# Crystals that contain gallium compared by elastic constant C13, elastic constant C44 and Debye temperature

Collected here are 15 crystals that contain gallium together with their elastic constant C13, elastic constant C44 and Debye temperature, as calculated in MACE with MACE-MPA-0+D3(BJ).

| crystal | C13 (GPa) | C44 (GPa) | elastic Debye temperature (K) |
|---|---|---|---|
| GaAlSb2 (P-4m2) | 47.3 | 36.4 | 251 |
| AlGaIn2Se6 (P-6m2) | 40.2 | 25.6 | 195 |
| ScAl2GaN4 (P4mm) | 160.5 | 173.5 | 832 |
| LaSc2GaO6 (R3) | 95.1 | 63.3 | 509 |
| GaInCdSe4 (I-4) | 30.3 | 25.8 | 204 |
| Ce2AlGaO6 (R-3) | 97.3 | 74.2 | 497 |
| GaAlP2 (P3m1) | 48.8 | 35.1 | 444 |
| Al2GaInP4 (P-4m2) | 73.7 | 53.8 | 405 |
| YGaCO (P6_3mc) | 93.1 | 58.4 | 490 |
| Y2GaInO6 (R3) | 109.0 | 58.8 | 453 |
| GaBSbP (P3m1) | 34.9 | 29.9 | 350 |
| GaInAs2 (P-4m2) | 53.3 | 38.2 | 238 |
| ScAlGaN3 (P3m1) | 111.1 | 106.6 | 754 |
| Ga5InAs6 (P3m1) | 36.6 | 24.4 | 277 |
| GaAlP2 (P-4m2) | 75.2 | 57.5 | 440 |

At 832 K, the Debye temperature of ScAl2GaN4 is the highest in the table. At the other end stands AlGaIn2Se6, whose Debye temperature of 195 K is the lowest. On the whole, the Debye temperature is higher where the elastic constant C44 is higher, although the rule is not strict.

One exception is GaInAs2, which has a higher elastic constant C44 than GaBSbP (38.2 GPa against 29.9 GPa) but a lower Debye temperature (238 K against 350 K). Averaged over the 3 crystals that contain scandium, the Debye temperature comes to 698 K. For the remaining crystals the mean is 354 K.